The following table collects calculated values of the distance to the site's neighbours, maximum gap near the Fermi level and change in volume per atom for 8 point defects in crystals that contain scandium. Each value was obtained with PBEsol, as implemented in VASP.

| crystal | crystal structure | defect | mean distance to neighbours (Å) | max. gap near the Fermi level (eV) | change in volume (%) |
|---|---|---|---|---|---|
| YScSi2O7 | C2 | 7.14% N | 1.71 | 2.965 | 1.43 |
| Sc2O3 | P-3m1 | N-doped, cell of 30 atoms | 2.14 | 2.499 | 0.82 |
| ScAlInN3 | P3m1 | Zn-doped, −1.5% biaxial strain in the (0001) plane, cell of 24 atoms | 2.26 | 1.579 | -0.79 |
| Sc2Al3GaN6 | Amm2 | 16.7% C | 2.14 | 1.273 | 2.11 |
| YSc2InN4 | P2/m | 6.25% O | 2.36 | 0.857 | -0.24 |
| YScAl2N4 | P2/m | Mg-doped, cell of 32 atoms | 2.27 | 0.817 | -0.54 |
| Sc5Al2N7 | I-4m2 | 7.14% C | 2.09 | 0.765 | 1.01 |
| Y3Sc2InN6 | Pmm2 | 16.7% O | 2.36 | 0.561 | -1.07 |

A larger change in volume per atom usually goes together with a smaller distance to the site's neighbours in this table. The tendency does not hold for YSc2InN4 with 6.25% O and Zn-doped ScAlInN3. Of the two, YSc2InN4 with 6.25% O has the larger change in volume per atom, at -0.24 % compared with -0.79 %. Its distance to the site's neighbours, however, is larger: 2.36 Å compared with 2.26 Å. The mean change in volume per atom is -0.70 % for the 3 crystals that contain indium. It is 0.97 % for all other crystals in the table.